This table gives the substitution energy, density of states near the Fermi level and maximum atomic spin moment for 7 gold-doped crystals. The values come from calculations with PBEsol, done in VASP 6.6.1.

```
crystal    crystal structure                      defect  substitution energy (eV)  DOS within 0.4 eV of the Fermi level (states/eV per atom)  max. spin moment of an atom (μB)
NiPt                  P4/mmm  Au-doped, cell of 32 atoms                     0.447                                                        1.4                              0.68
Fe3Ni13                P-6m2  Au-doped, cell of 48 atoms                     0.424                                                        1.0                              2.81
FeNi3                 I4/mmm  Au-doped, cell of 32 atoms                     0.585                                                        1.0                              2.78
MnFeNi5Pt               Immm  Au-doped, cell of 32 atoms                     0.884                                                        0.9                              3.29
MnNi               CsCl type  Au-doped, cell of 32 atoms                     0.586                                                        0.8                              3.45
Cr2NiO4               spinel  Au-doped, cell of 28 atoms                     2.268                                                        0.5                              2.65
Al4CoNi3              P4/mmm  Au-doped, cell of 32 atoms                     0.990                                                        0.5                              0.45
```

Most crystals with a higher density of states near the Fermi level have a lower substitution energy. The rule is not strict. Au-doped NiPt and Au-doped Fe3Ni13 go against this tendency. The density of states near the Fermi level of Au-doped NiPt is higher, 1.4 states/eV per atom against 1.0 states/eV per atom. Yet its substitution energy is higher, 0.447 eV against 0.424 eV. The defects are neutral. Their energies are for atoms exchanged with the pure elements.